**Calculated reflectance at 589 nm and extinction coefficient at 193 nm of crystals that contain calcium**

All the values in the table below come from calculations, not measurements: LDA in Elk was used to work out the reflectance at 589 nm and extinction coefficient at 193 nm of 6 crystals that contain calcium. These calculations start from crystal structures that had been relaxed with another method, namely HSE06.

```
crystal,structure,reflectance at 589 nm (%),extinction coefficient at 193 nm
CaF2,fluorite,4.58,0.0
Ca4H3F5,P-43m,7.31,0.5
CaHF,half-Heusler,8.19,0.6
Ca4H7F,P-43m,12.92,1.0
CaH2,fluorite,14.69,1.2
CaAg2S2,P-3m1,25.33,1.8
```

Of the crystals in the table, CaAg2S2 has the highest extinction coefficient at 193 nm, at 1.8, and CaF2 has the lowest, at 0.0. Here the order by reflectance at 589 nm and the order by extinction coefficient at 193 nm are identical for every crystal in the table.